**Films with (001) faces: work function and surface energy from calculation**

Each of the 6 films with (001) faces in this table has its work function and surface energy from a PBE calculation run in SIESTA 5.4.2.

```
crystal     crystal structure    film  work function (eV)  surface energy (J/m²)
Hf2Cu(001)             I4/mmm  11.2 Å                 3.2                  2.805
Fe(001)                   bcc   9.9 Å                 3.4                  2.633
In3Ru(001)           P4_2/mnm  11.1 Å                 4.0                  1.316
VC(001)             rock salt   8.3 Å                 4.1                  1.274
NiSi(001)               P2_13   9.0 Å                 4.6                  1.009
ReP3(001)                Pnma  12.9 Å                 4.6                  1.989
```

Where the work function is larger, the surface energy is usually lower. The rule does not hold for every pair. ReP3(001) has a larger work function than VC(001) (4.6 eV against 4.1 eV), yet a higher surface energy (1.989 J/m² against 1.274 J/m²).